# Point defects in crystals that contain sulfur compared by change in volume per atom and distance to the site's neighbours

This table gives calculated change in volume per atom and distance to the site's neighbours of 10 point defects in crystals that contain sulfur. The calculations were done with PBEsol in ABINIT.

\begin{tabular}{lrrrr}
\hline
crystal & crystal structure & defect & change in volume (\%) & mean distance to neighbours (Å) \\
\hline
Ti2GaTlS6 & Pmm2 & 8.33\% As & -11.7 & 2.433 \\
SiSeS & P1 & 25\% P & -3.8 & 2.244 \\
Cd2Hg4Te3S3 & P3m1 & 25\% Ga & -1.7 & 2.523 \\
Mg2Zn3CdS6 & P3m1 & 16.7\% P & 0.2 & 2.386 \\
BeS & zinc blende & 6.25\% As & 1.1 & 2.192 \\
MgPbSeS & P-6m2 & 25\% Al, +1.6\% biaxial strain in the (0001) plane & 1.5 & 2.725 \\
BaAg2S2 & C2/m & 25\% As, −3\% biaxial strain in the (10-10) plane & 1.7 & 2.585 \\
Cd3HgSeS3 & P3m1 & 16.7\% In & 2.1 & 2.664 \\
PtS & P4\_2/mmc & Sb-doped, cell of 32 atoms & 2.3 & 2.601 \\
ZnS & P6\_3mc & 25\% In & 10.4 & 2.644 \\
\hline
\end{tabular}

The largest change in volume per atom belongs to ZnS with 25% In with 10.4 %, the smallest change in volume per atom to Ti2GaTlS6 with 8.33% As with -11.7 %. In general, the change in volume per atom increases with the distance to the site's neighbours, though not in every case. The trend does not always hold. Ti2GaTlS6 with 8.33% As has a larger distance to the site's neighbours than BeS with 6.25% As (2.433 Å against 2.192 Å), yet its change in volume per atom is smaller: -11.7 % compared with 1.1 %.